Calculated lattice parameter a and band gap for crystals of space group P-43m that contain oxygen

The following table contains calculated values: the lattice parameter a and band gap of 6 crystals of space group P-43m that contain oxygen, obtained with PBE in SIESTA.

| crystal | a (Å) | band gap (eV) |
|---|---|---|
| Hf3TiO8 | 5.088 | 3.35 |
| Zr3TiO8 | 5.118 | 3.32 |
| LaZn3O4 | 4.913 | 0.00 |
| La3ZnO4 | 5.656 | 0.00 |
| Zn3CdO4 | 4.764 | 0.45 |
| ZnCd3O4 | 5.025 | 0.00 |

The largest lattice parameter a is found for La3ZnO4 and the smallest for Zn3CdO4. Sorting the crystals by lattice parameter a gives no recognizable order in the band gap.